### Crystals of space group P-6m2 that contain ruthenium compared by mean nearest-neighbour distance and formation energy

The table below gives the mean nearest-neighbour distance and formation energy of 11 crystals of space group P-6m2 that contain ruthenium, calculated with PBEsol in Quantum ESPRESSO. Unlike the other columns, the mean atomic mass needs no calculation, since the formula alone fixes it.

| crystal | mean nearest-neighbour distance (Å) | formation energy (eV/atom) | mean atomic mass (u) |
|---|---|---|---|
| HfRuN2 | 2.197 | -0.34 | 76.89 |
| Ru2GeO | 2.347 | -0.02 | 72.69 |
| RhRu5 | 2.618 | 0.00 | 101.38 |
| Pd2IrRuGe2 | 2.541 | -0.22 | 108.56 |
| CoPd2RuGe2 | 2.485 | -0.20 | 86.35 |
| Ru2SiSn | 2.572 | 0.00 | 87.23 |
| ZrNb2RuN4 | 2.183 | -0.88 | 54.27 |
| Al2Ru3 | 2.407 | -0.03 | 71.43 |
| CoRu3 | 2.559 | 0.11 | 90.54 |
| Mn6PdRu | 2.408 | -0.01 | 67.14 |
| CoNiRu2 | 2.513 | 0.15 | 79.94 |

The largest mean nearest-neighbour distance in the table belongs to RhRu5, at 2.618 Å, and the smallest to ZrNb2RuN4, at 2.183 Å. You will see that mean nearest-neighbour distance and mean atomic mass tend to rise together: where the mean nearest-neighbour distance is larger, the mean atomic mass is mostly higher as well. The tendency does not hold everywhere. Take Mn6PdRu and HfRuN2: Mn6PdRu has the larger mean nearest-neighbour distance, 2.408 Å against 2.197 Å, but its mean atomic mass of 67.14 u is lower than the 76.89 u of HfRuN2. HfRuN2 and ZrNb2RuN4 have nearly the same mean nearest-neighbour distance, 2.197 Å and 2.183 Å, but clearly different mean atomic masses: 76.89 u and 54.27 u.